**Calculated change in volume per atom and distance to the site's neighbours of point defects in crystals that contain selenium**

The table lists the change in volume per atom and distance to the site's neighbours of 14 point defects in crystals that contain selenium, calculated with PET-OMAD-S in UPET 0.3.1.

| crystal | crystal structure | defect | change in volume (%) | mean distance to neighbours (Å) |
|---|---|---|---|---|
| PbSe | I4/mmm | 25% Au, +1% biaxial strain in the (001) plane | −5.67 | 2.9467 |
| AgSnSe2 | R-3m | 25% Ti | −1.88 | 2.6345 |
| Pb2TeSe | Pm | Sb-doped, cell of 24 atoms | −0.80 | 2.9848 |
| Pb6SeS5 | C2/m | 5.56% Bi | −0.27 | 2.8613 |
| CoSe | NiAs type | Fe-doped, cell of 36 atoms | −0.06 | 2.4440 |
| Cd3Se2S | P-3m1 | P-doped, cell of 24 atoms | −0.02 | 2.6831 |
| Pb5Se3S2 | C2/m | 11.1% Cl | 0.38 | 3.1462 |
| Cd3Hg3TeSe5 | P3m1 | 11.1% In | 0.42 | 2.7357 |
| Zn2TeSe | P-4m2 | Ga-doped, cell of 32 atoms | 0.57 | 2.5467 |
| Zn3SeS2 | Imm2 | Ga-doped, cell of 30 atoms | 0.64 | 2.3660 |
| MgPb2SeS2 | P-3m1 | 25% As, +3% biaxial strain in the (0001) plane | 0.76 | 2.8574 |
| Hg4Te3Se | P-43m | Sb-doped, cell of 32 atoms | 0.78 | 2.7127 |
| In2SeS2 | Cc | 12.5% Br | 3.07 | 2.9521 |
| NaLiCu2Se2 | P4mm | 12.5% Br | 12.54 | 3.0958 |

We find no clear link between the distance to the site's neighbours and the change in volume per atom in this set.